# Crystals of three elements and their density of states near the Fermi level and Fermi velocity

We report the density of states near the Fermi level and Fermi velocity of 15 crystals of three elements. The values were obtained from LDA calculations in VASP. Structural relaxation was carried out earlier with a separate method, PBEsol. The calculations do not provide the mean atomic mass. It is obtained from the formula of each crystal.

| crystal | structure | mean atomic mass (u) | DOS within 0.2 eV of the Fermi level (states/eV per atom) | mean Fermi velocity (×10⁵ m/s) |
|---|---|---|---|---|
| Zn2AsI | P3m1 | 83.1 | 0.16 | 5.3 |
| Cd2AsI | P3m1 | 106.7 | 0.16 | 4.6 |
| Al2CuAg | P-6m2 | 56.3 | 0.26 | 8.6 |
| Al2CuPt | P2/m | 78.1 | 0.32 | 7.4 |
| ZnAgPt2 | P4/mmm | 140.9 | 0.33 | 9.3 |
| Ta2AlGa | Pmmm | 114.7 | 0.39 | 5.6 |
| TaWN2 | P-6m2 | 98.2 | 0.39 | 5.8 |
| ZnTlPt2 | P4/mmm | 165.0 | 0.45 | 5.3 |
| TaWMo | Fmm2 | 153.6 | 0.47 | 7.9 |
| MgFeO2 | P4/mmm | 28.0 | 0.48 | 3.7 |
| Ti2SiGe | C2/m | 49.1 | 0.52 | 3.5 |
| NbCrN2 | R-3m | 43.2 | 0.54 | 4.8 |
| TiAlRu2 | Heusler | 69.2 | 0.88 | 3.4 |
| AlCoPt | I4mm | 93.7 | 0.98 | 3.1 |
| MnFe2Co | C2/m | 56.4 | 1.69 | 2.7 |

There is a tendency for the Fermi velocity to be lower where the density of states near the Fermi level is higher. A departure from this pattern appears for TaWMo and Cd2AsI. The density of states near the Fermi level is higher for TaWMo (0.47 states/eV per atom) than for Cd2AsI (0.16 states/eV per atom), yet the Fermi velocity is higher for TaWMo (7.9 ×10⁵ m/s) than for Cd2AsI (4.6 ×10⁵ m/s).